**Films that contain scandium, calculated mean nearest-neighbour distance and density of states near the Fermi level**

This page collects calculated mean nearest-neighbour distance and density of states near the Fermi level for 19 films that contain scandium. The calculations used PBEsol in GPAW.

\begin{tabular}{lrrrr}
\hline
crystal & crystal structure & film & mean nearest-neighbour distance (Å) & DOS within 0.2 eV of the Fermi level (states/eV per atom) \\
\hline
Sc3Pb(100) & I4/mmm & 6.5 Å & 3.078 & 1.7 \\
ScVSiGe(010) & Pmc2\_1 & 5.1 Å & 2.464 & 1.2 \\
MgScAl2(111) & – & 8 Å, Al at the surface & 3.003 & 0.9 \\
NaLi6Sc(10-10) & R-3m & 7.2 Å & 2.942 & 0.9 \\
ScRu(110) & CsCl type & 11.2 Å & 2.705 & 0.8 \\
MgScPt2(111) & – & 8 Å, Pt at the surface & 2.735 & 0.8 \\
ScAu2(100) & I4/mmm & 5.3 Å & 2.792 & 0.8 \\
ScNbSiGe(010) & Pmc2\_1 & 10.4 Å & 2.560 & 0.7 \\
ScS(001) & rock salt & 10.3 Å & 2.524 & 0.6 \\
ScTaB2(100) & Pmn2\_1 & 4.7 Å & 2.050 & 0.6 \\
ScGe(001) & Cmcm & 16.8 Å & 2.653 & 0.5 \\
ScAuGe(11-20) & P6\_3mc & 4.3 Å & 2.679 & 0.5 \\
ScVB2(100) & Pmn2\_1 & 7.6 Å & 2.001 & 0.5 \\
ScBC(11-20) & – & 7 Å, Sc at the surface & 1.886 & 0.4 \\
Sc2Zr3B10(11-20) & – & 8 Å, Sc at the surface & 1.979 & 0.4 \\
ScMn2Se3(001) & – & 8 Å, Mn at the surface & 2.610 & 0.4 \\
ScZrPt3Si2(010) & – & 9 Å, Zr at the surface & 2.542 & 0.4 \\
Sc3Ti2N5(001) & – & 11 Å, Ti at the surface & 2.085 & 0.3 \\
Sc2Al3B10(11-20) & – & 8 Å, Sc at the surface & 1.899 & 0.2 \\
\hline
\end{tabular}

Crystals with a larger mean nearest-neighbour distance mostly have a higher density of states near the Fermi level as well. Compare ScAuGe(11-20) (mean nearest-neighbour distance 2.679 Å, density of states near the Fermi level 0.5 states/eV per atom) with ScVSiGe(010) (mean nearest-neighbour distance 2.464 Å, density of states near the Fermi level 1.2 states/eV per atom). Here the crystal with the larger mean nearest-neighbour distance has the lower density of states near the Fermi level. The tendency also fails for ScMn2Se3(001) and ScTaB2(100). ScMn2Se3(001) has a larger mean nearest-neighbour distance than ScTaB2(100) (2.610 Å vs. 2.050 Å). Its density of states near the Fermi level, however, is lower than that of ScTaB2(100) (0.4 states/eV per atom vs. 0.6 states/eV per atom). The largest mean nearest-neighbour distance in the table belongs to Sc3Pb(100), at 3.078 Å. The smallest belongs to ScBC(11-20), at 1.886 Å.